Mean nearest-neighbour distance, longitudinal speed of sound, shear modulus and transverse speed of sound, calculated with PBE in the unnamed code, for 13 crystals of space group P1. Values are below.

```
crystal      mean nearest-neighbour distance (Å)  longitudinal speed of sound (km/s)  shear modulus (GPa)  transverse speed of sound (km/s)
AlGa5Sb2As4                                2.517                               4.528                 35.3                             2.670
Ga7Sb3As3P                                 2.499                               4.385                 34.4                             2.594
Ga2TeS2                                    2.371                               3.455                 16.3                             2.000
Si14Ge4SnC                                 2.269                               7.019                 60.2                             4.254
ZrHf3O8                                    2.089                               6.011                102.2                             3.348
Y2Al2GaInN6                                1.999                               6.688                 58.6                             3.422
Li2CuWMoO8                                 1.869                               4.797                 43.1                             2.801
NbVZnCdO7                                  1.831                               5.037                 27.5                             2.474
Zn4Si3GeN8                                 1.826                               7.581                 83.9                             4.172
Ca2Al7GaO14                                1.816                               7.489                 43.9                             3.819
Si9Ge3N16                                  1.752                               9.939                119.2                             5.688
TiSi2GeN4O2                                1.715                               7.458                 58.5                             4.291
Si3GeN4O2                                  1.693                               8.436                 84.1                             5.113
```

AlGa5Sb2As4 has the largest mean nearest-neighbour distance in the table, 2.517 Å. Si3GeN4O2 has the smallest, 1.693 Å. Most crystals here follow one pattern. The larger the mean nearest-neighbour distance, the lower the longitudinal speed of sound. A few break it. Compare Si14Ge4SnC and Li2CuWMoO8. Si14Ge4SnC has the larger mean nearest-neighbour distance, 2.269 Å against 1.869 Å. But its longitudinal speed of sound is higher, 7.019 km/s against 4.797 km/s. The calculations say nothing about whether each crystal can be made. Some of them exist only on paper.